## Calculated minimum direct gap, ionisation energy and mean nearest-neighbour distance of sheets that contain magnesium

The table below lists the minimum direct gap, ionisation energy and mean nearest-neighbour distance of 10 sheets that contain magnesium, all calculated with PBEsol in GPAW.

```json
[
  {"crystal": "MgAl2S4", "minimum direct gap (eV)": 2.1, "ionisation energy (eV)": 5.3, "mean nearest-neighbour distance (Å)": 2.27},
  {"crystal": "MgGeI4", "minimum direct gap (eV)": 2.6, "ionisation energy (eV)": 5.8, "mean nearest-neighbour distance (Å)": 2.92},
  {"crystal": "Mg2SnBr6", "minimum direct gap (eV)": 3.2, "ionisation energy (eV)": 6.2, "mean nearest-neighbour distance (Å)": 2.70},
  {"crystal": "Mg2GeBr6", "minimum direct gap (eV)": 3.3, "ionisation energy (eV)": 6.4, "mean nearest-neighbour distance (Å)": 2.68},
  {"crystal": "Mg2Br3Cl", "minimum direct gap (eV)": 3.5, "ionisation energy (eV)": 6.6, "mean nearest-neighbour distance (Å)": 2.59},
  {"crystal": "Mg2PbBr6", "minimum direct gap (eV)": 3.7, "ionisation energy (eV)": 6.7, "mean nearest-neighbour distance (Å)": 2.71},
  {"crystal": "MgGeBr5Cl", "minimum direct gap (eV)": 1.7, "ionisation energy (eV)": 7.1, "mean nearest-neighbour distance (Å)": 2.45},
  {"crystal": "MgBr2", "minimum direct gap (eV)": 4.8, "ionisation energy (eV)": 7.3, "mean nearest-neighbour distance (Å)": 2.67},
  {"crystal": "MgZnCl4", "minimum direct gap (eV)": 4.7, "ionisation energy (eV)": 7.8, "mean nearest-neighbour distance (Å)": 2.46},
  {"crystal": "MgCl2", "minimum direct gap (eV)": 6.0, "ionisation energy (eV)": 8.2, "mean nearest-neighbour distance (Å)": 2.50}
]
```

There is a general tendency for the minimum direct gap to be larger where the ionisation energy is higher. MgGeBr5Cl goes against this. Its ionisation energy is higher than that of Mg2SnBr6 (7.1 eV against 6.2 eV), yet its minimum direct gap is smaller (1.7 eV against 3.2 eV).